## Values of minimum direct gaps in crystals that contain sulfur

For 7 crystals that contain sulfur, the table reports the minimum direct gaps as calculated with G0W0@HSE06 in VASP 6.6.1. The calculations use crystal structures relaxed beforehand with another method, r2SCAN. The formula of each crystal fixes its mean atomic mass, so this column is not a calculated result.

| crystal | structure | minimum direct gap (eV) | mean atomic mass (u) |
|---|---|---|---|
| SiS2 | I-42d | 5.0 | 31 |
| HfSnS4 | I-4 | 3.5 | 71 |
| Zn2BeSeS2 | P3m1 | 3.7 | 47 |
| MgS | P6_3mc | 5.6 | 28 |
| MgAg2SnS4 | Ama2 | 1.6 | 61 |
| InCu2BS4 | I-4 | 2.4 | 48 |
| TiSnS4 | I-4 | 3.0 | 49 |

Of all entries, MgS has the largest minimum direct gap (5.6 eV) and MgAg2SnS4 the smallest minimum direct gap (1.6 eV). A higher mean atomic mass generally goes along with a smaller minimum direct gap in this table, although the trend is not strict.

Compared with InCu2BS4, HfSnS4 has a higher mean atomic mass (71 u against 48 u) and still a minimum direct gap that is larger (3.5 eV against 2.4 eV). The 3 crystals that contain tin have a mean minimum direct gap of 2.7 eV, the others a mean of 4.2 eV.